Using the unnamed code at the PBEsol level, I obtained the Drude plasma energy and elastic constant C44 of 12 crystals of space group P4/mmm, as listed below.

| crystal | Drude plasma energy (eV) | C44 (GPa) |
|---|---|---|
| HfTiGe2 | 2.5 | 14.46 |
| TaCuIr2 | 3.6 | 157.10 |
| NbMoSi4 | 3.6 | 201.41 |
| CoMoSi4 | 4.0 | 126.53 |
| CoNiSn2 | 4.7 | 19.94 |
| NbAlMo2 | 4.8 | 67.18 |
| AlCu2Mo3 | 5.1 | 120.56 |
| Al3Cu2Ru | 5.5 | 108.81 |
| InAu2Pd | 6.5 | 39.41 |
| NbIrRu2 | 7.4 | 227.90 |
| ZrHfN2 | 9.1 | 121.66 |
| InCuSn2 | 9.1 | 11.62 |

The elastic constant C44 is highest for NbIrRu2, with 227.90 GPa, and lowest for InCuSn2, with 11.62 GPa. No clear tendency links the elastic constant C44 to the Drude plasma energy among these crystals.